Here we look at 7 crystals of space group I4_1/amd. Their maximum atomic spin moment and volume per atom were calculated with PBE, using VASP, and are collected in the table.

```
crystal,max. spin moment of an atom (μB),volume per atom (Å³)
CaNi2Ag,0.0,18.11
Na2CoPb2,0.8,25.32
NaCeO2,0.9,15.86
CaFe9Si2,2.3,13.00
MnCuPdGe,3.1,14.40
LiFeF4,4.2,11.76
MnFeO2,4.2,10.40
```

On the whole, the volume per atom decreases as the maximum atomic spin moment increases. Not every pair follows this. Although Na2CoPb2 has a larger maximum atomic spin moment than CaNi2Ag (0.8 μB against 0.0 μB), its volume per atom is larger (25.32 Å³ against 18.11 Å³).

The volume per atom ranges from 10.40 Å³ for MnFeO2 up to 25.32 Å³ for Na2CoPb2. If we separate the 3 crystals that contain iron from the rest, the mean volume per atom is 11.72 Å³ for the first group and 18.42 Å³ for the second.